# A table of substitution energy and distance to the site's neighbours for point defects in crystals that contain nitrogen

Calculated substitution energy and distance to the site's neighbours are given for 16 point defects in crystals that contain nitrogen, using SevenNet-0 as implemented in SevenNet 0.13.0.

```
crystal   crystal structure                      defect  substitution energy (eV)  mean distance to neighbours (Å)
Hf2CN                  R-3m   P-doped, cell of 28 atoms                       0.8                             2.47
ScInN2               Pmn2_1   C-doped, cell of 32 atoms                       3.4                             2.19
B4P3N                 P-43m  Se-doped, cell of 32 atoms                       1.2                             2.04
Al5BP2N4               P3m1  As-doped, cell of 48 atoms                       0.7                             2.11
Ga4PN3                 P3m1  Ge-doped, cell of 32 atoms                       0.8                             2.39
ZnSiN2               Pna2_1  Cu-doped, cell of 32 atoms                       1.6                             2.07
TaMoN2                P-3m1  Sn-doped, cell of 36 atoms                       3.3                             2.31
Ge2SiN4              P2_1/m   O-doped, cell of 28 atoms                      -1.3                             1.89
Si2N2O               Cmc2_1  Ir-doped, cell of 60 atoms                       7.3                             1.94
TaNb5N6                Pmm2   O-doped, cell of 24 atoms                      -0.8                             2.29
MoN                P6_3/mmc   C-doped, cell of 32 atoms                       0.4                             2.14
Zr2CN                  R-3m  Ti-doped, cell of 28 atoms                       0.3                             2.29
Si3N4                 Fd-3m  Ga-doped, cell of 28 atoms                       2.4                             1.91
YSc2InN4             I4/mmm   S-doped, cell of 32 atoms                       0.4                             2.53
Li4HN                I4_1/a   O-doped, cell of 24 atoms                      -3.7                             2.06
ZrHf3N4               Pm-3m   O-doped, cell of 32 atoms                      -1.0                             2.39
```

In this set, distance to the site's neighbours and substitution energy appear unrelated. All defects are neutral, and their energies refer to atoms exchanged with the pure elements.